Maximum atomic spin moment and mean nearest-neighbour distance of crystals that contain iron

The maximum atomic spin moment and mean nearest-neighbour distance of 9 crystals that contain iron were calculated with r2SCAN in the unnamed plane-wave code, and the results are collected in the following table.

| crystal | max. spin moment of an atom (μB) | mean nearest-neighbour distance (Å) |
|---|---|---|
| RbFeBr4 (P4/mmm) | 3.8 | 2.750 |
| NaFeBr4 (P4/mmm) | 3.8 | 2.743 |
| FeRu2Pb (Heusler) | 3.4 | 2.721 |
| FeCoPt2 (Cmmm) | 3.3 | 2.662 |
| Cr2FeTe4 (spinel) | 3.3 | 2.655 |
| Fe4Ni7Pt5 (Cmm2) | 3.4 | 2.546 |
| KNaFeF4 (I4mm) | 3.4 | 2.122 |
| ThFeB4 (Cmmm) | 2.2 | 2.009 |
| ScCrFeCoO6 (R3) | 3.9 | 1.950 |

Mean nearest-neighbour distance and maximum atomic spin moment do not appear to be related in any clear way here. The mean nearest-neighbour distance ranges from 1.950 Å for ScCrFeCoO6 to 2.750 Å for RbFeBr4.